Calculations with MS2, carried out in GPAW, provide the band gaps of the 9 crystals that contain chlorine listed in the table below. Prior to these calculations, the crystal structures were relaxed with PBE+D3(BJ). The mean atomic mass requires no calculation. It is obtained from the formula of each crystal.

```
crystal    structure  mean atomic mass (u)  band gap (eV)
KNbCl6         I-4m2                 43.09          2.337
TiZnCl2O2       Pmm2                 36.02          2.607
CuCl        I4_1/amd                 49.50          1.298
TiHgCl2O2       Pmm2                 58.56          2.154
KNbCl6         F-43m                 43.09          2.346
TiCdCl2O2       Pmm2                 43.86          2.563
SbCl3            R-3                 57.03          3.615
CuCl        wurtzite                 49.50          0.719
CaTiCl2O2       Pmm2                 31.81          1.889
```

The band gap ranges from 0.719 eV for CuCl (wurtzite) to 3.615 eV for SbCl3. Within this table, the mean atomic mass and the band gap show no clear relation to each other. As one element is replaced by its heavier group neighbours (TiZnCl2O2 2.607 eV, TiCdCl2O2 2.563 eV, TiHgCl2O2 2.154 eV), the band gap declines steadily.